The table lists the volume per atom, net spin moment per atom and formation energy of 6 crystals of space group R3m, calculated with PBEsol in VASP.

\begin{tabular}{lrrr}
\hline
crystal & volume per atom (Å³) & net moment per atom (μB) & formation energy (eV/atom) \\
\hline
FePO3 & 12.5 & 0.000 & -1.42 \\
MnAsO3 & 12.5 & 0.800 & -1.40 \\
Zn4CuO5 & 11.7 & 0.040 & -1.26 \\
TiCrCoNiSb2 & 16.5 & 0.500 & -0.31 \\
Al2Co2Cu3 & 12.0 & 0.366 & 0.04 \\
CoIr2Ru2 & 13.1 & 0.264 & 0.06 \\
\hline
\end{tabular}

Among the crystals listed, CoIr2Ru2 has the highest formation energy, at 0.06 eV/atom, and FePO3 the lowest formation energy, at −1.42 eV/atom. Across the table, the volume per atom and the formation energy vary without a recognizable connection. Averaged over the 3 crystals that contain oxygen, the formation energy is −1.36 eV/atom, compared with −0.07 eV/atom for the remaining entries.